Table of calculated density of states near the Fermi level, substitution energy, change in volume per atom and distance to the site's neighbours: aluminium-doped crystals that contain carbon

Below are 13 aluminium-doped crystals that contain carbon, each with its density of states near the Fermi level, substitution energy, change in volume per atom and distance to the site's neighbours as calculated with PBEsol in the unnamed code.

```
crystal,crystal structure,defect,DOS within 0.4 eV of the Fermi level (states/eV per atom),substitution energy (eV),change in volume (%),mean distance to neighbours (Å)
Si2GeSnC2,P3m1,"Al-doped, cell of 36 atoms",0.140,0.1,0.02,1.9624
WMoSi4C6,P3m1,"Al-doped, cell of 48 atoms",0.302,0.7,0.70,1.9951
WSiC2,R3m,"Al-doped, cell of 28 atoms",0.375,0.2,1.15,2.0213
Ge7SnC4,Cm,"Al-doped, cell of 36 atoms",0.116,-1.0,-0.22,2.0690
Si3C,Pm,"Al-doped, cell of 24 atoms",0.129,-0.6,1.32,2.0732
SiGe2C,P3m1,"Al-doped, cell of 32 atoms",0.146,-1.1,0.07,2.1347
Si3Ge2SnC2,P3m1,"Al-doped, cell of 32 atoms",0.089,-1.3,0.25,2.2783
Si6GeC3,Cm,"Al-doped, cell of 30 atoms",0.162,1.2,6.88,2.3323
Si4GeC2,R3m,"Al-doped, cell of 42 atoms",0.236,0.6,-0.41,2.3662
Si5Ge5SnC,Pm,"Al-doped, cell of 24 atoms",0.117,-1.0,0.41,2.3897
Ti3SiC2,P6_3/mmc,"Al-doped, cell of 48 atoms",0.295,0.5,0.65,2.7399
Hf2SiC,Pmn2_1,"Al-doped, cell of 32 atoms",0.436,0.7,-0.96,2.7503
Ga2Mo2C,P6_3/mmc,"Al-doped, cell of 40 atoms",0.412,0.0,0.00,2.8692
```

- Crystals with a higher density of states near the Fermi level mostly have a higher substitution energy as well.
- The tendency does not hold between Al-doped Ga2Mo2C and Al-doped Si6GeC3: the density of states near the Fermi level is 0.412 states/eV per atom for Al-doped Ga2Mo2C and 0.162 states/eV per atom for Al-doped Si6GeC3, but the substitution energy is 0.0 eV for Al-doped Ga2Mo2C and 1.2 eV for Al-doped Si6GeC3, so Al-doped Ga2Mo2C has the lower substitution energy.
- The 4 crystals that contain tin have a mean substitution energy of -0.8 eV, the others a mean of 0.2 eV.